Calculated densities of states near the Fermi level of crystals of three elements

This table contains densities of states near the Fermi level of 12 crystals of three elements. The values come from LDA (VWN) calculations run in FLEUR MaX-R8.1. The crystal structures were relaxed with PBE beforehand. Mean atomic mass is given for reference and is fixed by the formula of each crystal.

```json
[
  {"crystal": "Ti4CN3 (Cmmm)", "mean atomic mass (u)": 30.69, "DOS within 0.2 eV of the Fermi level (states/eV per atom)": 0.371},
  {"crystal": "Li3AuCl4 (I4/mmm)", "mean atomic mass (u)": 44.95, "DOS within 0.2 eV of the Fermi level (states/eV per atom)": 0.087},
  {"crystal": "Al2NiRh (P3m1)", "mean atomic mass (u)": 53.89, "DOS within 0.2 eV of the Fermi level (states/eV per atom)": 0.641},
  {"crystal": "Fe4Co3Ni (Im-3m)", "mean atomic mass (u)": 57.36, "DOS within 0.2 eV of the Fermi level (states/eV per atom)": 1.160},
  {"crystal": "LuFe2B2 (I4/mmm)", "mean atomic mass (u)": 61.66, "DOS within 0.2 eV of the Fermi level (states/eV per atom)": 0.713},
  {"crystal": "Cd2Cu2N (P4/mmm)", "mean atomic mass (u)": 73.18, "DOS within 0.2 eV of the Fermi level (states/eV per atom)": 0.357},
  {"crystal": "WMoN2 (P3m1)", "mean atomic mass (u)": 76.95, "DOS within 0.2 eV of the Fermi level (states/eV per atom)": 0.676},
  {"crystal": "HfTiGe2 (R-3m)", "mean atomic mass (u)": 92.90, "DOS within 0.2 eV of the Fermi level (states/eV per atom)": 0.293},
  {"crystal": "HfVMn (Imma)", "mean atomic mass (u)": 94.79, "DOS within 0.2 eV of the Fermi level (states/eV per atom)": 0.704},
  {"crystal": "Cd3TeC (Pmmm)", "mean atomic mass (u)": 95.37, "DOS within 0.2 eV of the Fermi level (states/eV per atom)": 0.255},
  {"crystal": "In2Cu2Bi (P3m1)", "mean atomic mass (u)": 113.14, "DOS within 0.2 eV of the Fermi level (states/eV per atom)": 0.398},
  {"crystal": "Li2Au3Sn (C2/m)", "mean atomic mass (u)": 120.58, "DOS within 0.2 eV of the Fermi level (states/eV per atom)": 0.279}
]
```

Mean atomic mass and density of states near the Fermi level show no consistent connection in these data. With almost equal mean atomic mass values, 94.79 u for HfVMn and 95.37 u for Cd3TeC, the two differ clearly in density of states near the Fermi level: 0.704 states/eV per atom against 0.255 states/eV per atom. The density of states near the Fermi level ranges from 0.087 states/eV per atom for Li3AuCl4 to 1.160 states/eV per atom for Fe4Co3Ni.